Point defects in crystals that contain oxygen, computed maximum atomic spin moment, change in volume per atom and distance to the site's neighbours

This table covers 16 point defects in crystals that contain oxygen. The columns give maximum atomic spin moment, change in volume per atom and distance to the site's neighbours, calculated with PBE in VASP 6.6.1.

| crystal | crystal structure | defect | max. spin moment of an atom (μB) | change in volume (%) | mean distance to neighbours (Å) |
|---|---|---|---|---|---|
| CaPtB2O6 | R-3 | 25% Si | 0.505 | 3.617 | 1.6260 |
| SiO2 | C2/c | Al-doped, cell of 24 atoms | 0.180 | 4.273 | 1.7492 |
| TiO2 | C2 | 12.5% Al | 0.381 | 0.622 | 1.7652 |
| ScAlO3 | Cm | 25% Ti | 0.651 | -1.722 | 1.8906 |
| Al2O3 | R-3c | N-doped, cell of 40 atoms | 0.512 | 0.652 | 1.9681 |
| HfO2 | P4_2/nmc | Ta-doped, cell of 24 atoms | 0.688 | -0.411 | 2.0153 |
| ZrHfGe2O8 | I-4 | Sb-doped, cell of 24 atoms | 0.243 | 3.847 | 2.0249 |
| AlGa3O6 | R3 | 8.33% N | 0.513 | 1.133 | 2.0458 |
| Si2GeO6 | C2 | Bi-doped, cell of 36 atoms | 0.156 | 3.804 | 2.1084 |
| VO2 | P4_2/mnm | In-doped, cell of 24 atoms | 1.080 | 3.711 | 2.1504 |
| ScGaO3 | R-3 | Zn-doped, cell of 40 atoms | 0.083 | -0.286 | 2.1707 |
| Ba2NbFeO6 | P4/mmm | 16.7% F | 3.255 | 3.587 | 2.2018 |
| Zr3N2O3 | Cmc2_1 | 25% C | 0.338 | 1.255 | 2.2233 |
| Sr2HfRuO6 | I4/m | 8.33% Cl | 1.276 | 5.689 | 2.3904 |
| TiSiO4 | Pmn2_1 | 12.5% As | 0.348 | 11.391 | 2.5194 |
| Na3BrO | Pm-3m | Te-doped, cell of 40 atoms | 0.138 | 1.318 | 3.2444 |

Here the maximum atomic spin moment says little about the change in volume per atom. No clear trend is seen. The maximum atomic spin moment is largest for Ba2NbFeO6 with 16.7% F (3.255 μB) and smallest for Zn-doped ScGaO3 (0.083 μB).